The table below lists the formation energy, density and mean nearest-neighbour distance of 18 crystals of space group C2/m, which I calculated with PBEsol in the unnamed code.

| crystal | formation energy (eV/atom) | density (g/cm³) | mean nearest-neighbour distance (Å) |
|---|---|---|---|
| FeHg13 | 0.10 | 13.703 | 2.8425 |
| Cd8Te4Se3S | -0.36 | 7.177 | 2.8328 |
| PdPt4 | -0.02 | 19.742 | 2.7444 |
| TaW7 | -0.06 | 19.192 | 2.7323 |
| In2NiPd | -0.34 | 8.899 | 2.6437 |
| AlAg | -0.06 | 6.576 | 2.6112 |
| WP2 | -0.49 | 9.435 | 2.3779 |
| Hf6Al2CN | -0.83 | 11.473 | 2.3637 |
| AlInIr4B4 | -0.31 | 13.462 | 2.2431 |
| HfNb2N3 | -1.42 | 10.392 | 2.1889 |
| Sr4IrSbO8 | -2.19 | 6.607 | 2.1250 |
| HfTi3N4 | -1.89 | 7.946 | 2.1000 |
| TiTaV2C4 | -0.67 | 8.198 | 2.0848 |
| LaGa2Ag3O6 | -1.52 | 7.002 | 2.0591 |
| LaGaO3 | -2.68 | 5.755 | 2.0088 |
| V3IrO8 | -2.05 | 6.672 | 1.9006 |
| LuScAl4O8 | -2.88 | 4.949 | 1.8761 |
| YCN | -0.59 | 4.631 | 1.6862 |

Crystals with a higher density tend to have a larger mean nearest-neighbour distance as well, although the trend is not without exceptions. For AlInIr4B4 and Cd8Te4Se3S, the trend is reversed: AlInIr4B4 has the higher density of the two (13.462 g/cm³ and 7.177 g/cm³), but the mean nearest-neighbour distance of AlInIr4B4 (2.2431 Å) is smaller than that of Cd8Te4Se3S (2.8328 Å). For AlAg and V3IrO8 I obtain nearly equal densities (6.576 g/cm³ and 6.672 g/cm³) but distinctly different mean nearest-neighbour distances, namely 2.6112 Å and 1.9006 Å. Separating the 5 crystals that contain oxygen from the rest gives mean densities of 6.197 g/cm³ and 10.833 g/cm³, respectively.